The table lists the formation energy and density of 10 crystals that contain lead, calculated with PBEsol in VASP 6.6.1.

```
crystal      structure  formation energy (eV/atom)  density (g/cm³)
Sc2ZrPbO6          R32                     -2.9094             6.35
LaVPb2O6          Pmm2                     -2.1398             7.08
Ba2TiPbO6         Amm2                     -2.4837             7.15
HgPb3Te3Se        Amm2                     -0.2990             8.38
TiRuPb2O6         I4/m                     -1.7383             9.07
Y2Pd2Pb         P4/mbm                     -0.8562             9.11
BaPb3             R-3m                     -0.4250             9.72
V3Mn3Pb2         P-6m2                      0.2462            10.24
Hf4Ni4Si3Pb      P-43m                     -0.6962            10.42
CdFeNiPb          P4mm                      0.3835            11.04
```

The density ranges from 6.35 g/cm³ for Sc2ZrPbO6 to 11.04 g/cm³ for CdFeNiPb. A higher formation energy mostly goes with a higher density in this table.

Against this tendency, HgPb3Te3Se has a higher formation energy than Y2Pd2Pb (-0.2990 eV/atom against -0.8562 eV/atom) and still a lower density (8.38 g/cm³ against 9.11 g/cm³). A mean density of 7.41 g/cm³ is found for the 4 crystals that contain oxygen, and one of 9.82 g/cm³ for the others.